The table below lists density and volume per atom for 9 crystals that contain hydrogen, calculated with PBE in the unnamed code. Mean atomic mass is fixed by composition and is listed for reference, not as a result.

```
crystal  structure  mean atomic mass (u)  density (g/cm³)  volume per atom (Å³)
CoH      rock salt                  30.0              7.8                  6.36
PtBH4        F-43m                  35.0              7.6                  7.64
GaSnH3      P4/mmm                  38.3              5.3                 11.97
ZrGaH4      P4/mmm                  27.5              5.0                  9.12
ZrH5            Cm                  16.0              4.0                  6.73
Cs3H          Pmmm                  99.9              2.2                 76.45
MgH4        I4/mmm                   5.7              1.5                  6.15
AlH2        P4_2/m                   9.7              1.3                 12.10
LiH3        P4/mmm                   2.5              0.4                 11.58
```

- Of all entries, CoH has the highest density, at 7.8 g/cm³. LiH3 has the lowest, at 0.4 g/cm³.
- There is a positive tendency between density and mean atomic mass. Where the density is higher, the mean atomic mass is mostly higher too.
- CoH and Cs3H do not fit the tendency. The density of CoH is higher (7.8 g/cm³ against 2.2 g/cm³), while its mean atomic mass is lower (30.0 u against 99.9 u).
- Why is Cs3H less dense than CoH with heavier atoms? The volume per atom is 76.45 Å³ for Cs3H and 6.36 Å³ for CoH, and density is mean atomic mass over that volume. The volume term wins.